# Maximum atomic spin moment, change in volume per atom and gap between filled and empty levels of point defects in crystals that contain oxygen

With r2SCAN in the unnamed plane-wave code, the maximum atomic spin moment, change in volume per atom and gap between filled and empty levels were calculated for 7 point defects in crystals that contain oxygen. The results are listed in the table.

```
crystal	crystal structure	defect	max. spin moment of an atom (μB)	change in volume (%)	gap between filled and empty levels (eV)
Ga2O3	C2/m	Cu-doped, cell of 30 atoms	1.0	0.067	0.31
NbAlO4	Pbcn	N-doped, cell of 48 atoms	0.6	0.495	1.66
GeO2	rutile	V-doped, cell of 24 atoms	0.9	0.684	1.23
Ba2CuO2F	R-3m	Mg-doped, cell of 42 atoms	0.0	0.769	0.47
LiNbO3	R3c	Ta-doped, cell of 70 atoms	0.3	1.644	0.00
LaYO3	R32	Ba-doped, cell of 30 atoms	0.1	2.788	0.00
TiO2	rutile	6.25% Br	0.2	10.975	0.00
```

In most cases, a larger change in volume per atom goes with a smaller gap between filled and empty levels. Exceptions may occur. V-doped GeO2 is an exception. Its change in volume per atom is larger than that of Cu-doped Ga2O3 (0.684 % against 0.067 %). Yet its gap between filled and empty levels, 1.23 eV, is larger than that of Cu-doped Ga2O3, 0.31 eV.